### Maximum shift of a host atom and maximum gap near the Fermi level across a set of lithium interstitials

The table lists maximum shift of a host atom and maximum gap near the Fermi level for 10 lithium interstitials. All values were calculated with PBE in GPAW.

<table>
<tr><th>crystal</th><th>crystal structure</th><th>defect</th><th>max. shift of a host atom (Å)</th><th>max. gap near the Fermi level (eV)</th></tr>
<tr><td>Si3Ge</td><td>P3m1</td><td>Li interstitial, cell of 37 atoms</td><td>0.1</td><td>0.302</td></tr>
<tr><td>Si4Ge5Sn</td><td>Cm</td><td>Li interstitial, cell of 31 atoms</td><td>0.1</td><td>0.314</td></tr>
<tr><td>GeC</td><td>zinc blende</td><td>Li interstitial, cell of 55 atoms</td><td>0.1</td><td>1.584</td></tr>
<tr><td>LiI</td><td>wurtzite</td><td>Li interstitial, −1.2% biaxial strain in the (0001) plane, cell of 37 atoms</td><td>0.5</td><td>3.344</td></tr>
<tr><td>AlP</td><td>zinc blende</td><td>Li interstitial, cell of 55 atoms</td><td>0.1</td><td>1.585</td></tr>
<tr><td>Si4Ge</td><td>R3m</td><td>Li interstitial, cell of 31 atoms</td><td>0.1</td><td>0.527</td></tr>
<tr><td>BaS2</td><td>C2/c</td><td>Li interstitial, cell of 25 atoms</td><td>0.4</td><td>0.228</td></tr>
<tr><td>Si</td><td>Cmcm</td><td>Li interstitial, cell of 37 atoms</td><td>0.1</td><td>0.449</td></tr>
<tr><td>Si3Ge2</td><td>Cm</td><td>Li interstitial, cell of 31 atoms</td><td>0.1</td><td>0.640</td></tr>
<tr><td>AlGa2As3</td><td>P3m1</td><td>Li interstitial, cell of 37 atoms</td><td>0.1</td><td>0.506</td></tr>
</table>

For the Li interstitial in LiI, the maximum gap near the Fermi level is 3.344 eV. No other crystal in the table reaches this value. At the other end, the Li interstitial in BaS2 has the smallest maximum gap near the Fermi level, 0.228 eV. The maximum shift of a host atom does not follow the maximum gap near the Fermi level in any clear way here. The mean maximum gap near the Fermi level is 0.446 eV for the 5 crystals that contain silicon and 1.449 eV for all others.